## Table of effective electron mass and band gap for crystals that contain oxygen

Calculated values of effective electron mass and band gap for 11 crystals that contain oxygen follow. Method: PBE. Program: GPAW. The mean atomic mass is taken from the formula, not from any calculation.

```
crystal     structure  mean atomic mass (u)  electron mass (mₑ)  band gap (eV)
Zr3HfO8          Pmm2                 48.35               0.847          4.141
CaZnC2O6          R-3                 22.55               0.998          3.966
LaYAl2O6        I-42m                 37.78               0.663          3.682
BaCaZr2O6       Fm-3m                 45.59               0.515          3.230
Y4Zr3HfO14       R-3m                 46.90               0.721          2.963
Mg5ZnO6          P31m                 23.57               0.330          2.953
KScHfSnO6          Pm                 47.72               0.454          2.599
ZrHfTi2O8        Imm2                 41.12               1.279          2.332
HfZnIn2O6         R-3                 56.95               0.291          2.138
SnO2           P6_322                 50.24               0.424          1.940
MgCdSn2O6          Cm                 47.01               0.234          1.255
```

Of these crystals, ZrHfTi2O8 has the largest effective electron mass, at 1.279 mₑ, and MgCdSn2O6 the smallest effective electron mass, at 0.234 mₑ. Effective electron mass and band gap tend to rise together: a larger effective electron mass mostly means a larger band gap.

ZrHfTi2O8 is an exception: its effective electron mass is larger than that of LaYAl2O6 (1.279 mₑ against 0.663 mₑ), yet its band gap is smaller (2.332 eV against 3.682 eV). Of the crystals, 4 contain zirconium. Their mean effective electron mass is 0.841 mₑ, against 0.485 mₑ for the rest.

With PBE, calculated band gaps are usually smaller than those measured. Some of these crystals exist only on paper, and calculations of this kind do not show whether all of them can be made.